I ran PET-MAD-S 1.6 calculations in UPET 0.3.1 for 11 crystals of space group R-3m that contain iodine, and the table gives the resulting minimum optical phonon frequency and mean nearest-neighbour distance.

| crystal | min. optical phonon at Γ (cm⁻¹) | mean nearest-neighbour distance (Å) |
|---|---|---|
| Na3LiI4 | 36 | 3.1393 |
| KNaI2 | 54 | 3.3176 |
| Cs2Rb2PI | 28 | 3.5360 |
| Li4AgI5 | 30 | 3.0017 |
| Cd2AsI | −27 | 2.8877 |
| Li4IN | 108 | 2.1605 |
| BaSrI2F2 | 11 | 2.9687 |
| Zn2AsI | −49 | 2.7040 |
| SrMgI4 | −146 | 3.0160 |
| Hg2AsI | −37 | 2.9247 |
| Cs3RbI2Br2 | 29 | 3.6846 |

Within this table, knowing the mean nearest-neighbour distance of a crystal tells one little about its minimum optical phonon frequency. At the upper end of the mean nearest-neighbour distance values is Cs3RbI2Br2 with 3.6846 Å. At the lower end is Li4IN with 2.1605 Å.

BaSrI2F2 and SrMgI4 are practically equal in mean nearest-neighbour distance (2.9687 Å, 3.0160 Å) yet differ clearly in minimum optical phonon frequency (11 cm⁻¹, −146 cm⁻¹). Along Zn2AsI 2.7040 Å, Cd2AsI 2.8877 Å, Hg2AsI 2.9247 Å, where a single element moves down its group, each step gives a larger mean nearest-neighbour distance. As is conventional, the table reports imaginary frequencies with a negative sign. A structure showing one or more of them is not stable in the form considered. As a caveat, the calculations do not demonstrate that all of these crystals can be produced. Some of them have so far been described only on paper.